## Results for crystals of space group Cm that contain gallium: density, transverse speed of sound, Young's modulus and mean nearest-neighbour distance

For 19 crystals of space group Cm that contain gallium, the table lists density, transverse speed of sound, Young's modulus and mean nearest-neighbour distance. These are calculated values, obtained with PET-MAD-S 1.6 in UPET 0.3.1.

```
crystal,density (g/cm³),transverse speed of sound (km/s),Young's modulus (GPa),mean nearest-neighbour distance (Å)
ZnAl3Ga4,4.7,2.796,92.63,2.50
Al4Ga2AsN5,4.4,4.763,251.88,1.95
Al2Ga2P3N,3.6,4.174,153.94,2.12
Ga2SnPbAs2P2,6.4,2.096,73.33,2.54
Ga6Sb5As,5.5,2.394,78.17,2.59
GaIn3P4,4.6,2.741,88.60,2.46
GaIn3Sb4,5.6,2.000,57.37,2.74
Sc3GaIn2N6,5.1,2.788,105.82,2.06
Ga3In3Sb2As4,5.5,2.275,72.35,2.55
AlGa2In3Sb6,5.4,2.111,61.02,2.71
AlGaSbAs,4.7,2.698,85.72,2.52
Ga3In3Sb5As,5.6,2.111,63.11,2.62
GaGeSn2,6.9,1.776,57.49,2.72
Ga6As3P2N,5.0,3.108,120.91,2.25
AlGaIn3As2P3,4.6,2.721,87.54,2.44
Ga7Sb3P4,4.9,2.870,99.94,2.42
Ga2In2SbAsP2,5.1,2.534,82.94,2.47
Al3Ga2AsP4,3.3,3.738,116.21,2.37
Ga4Te2SeS3,4.4,2.178,50.73,2.37
```

Of all the crystals here, Al4Ga2AsN5 has the highest transverse speed of sound (4.763 km/s) and GaGeSn2 the lowest (1.776 km/s). There is a general tendency for the transverse speed of sound to be higher where the Young's modulus is higher. Ga2SnPbAs2P2 goes against this: its Young's modulus is higher than that of Ga4Te2SeS3 (73.33 GPa against 50.73 GPa), yet its transverse speed of sound is lower (2.096 km/s against 2.178 km/s).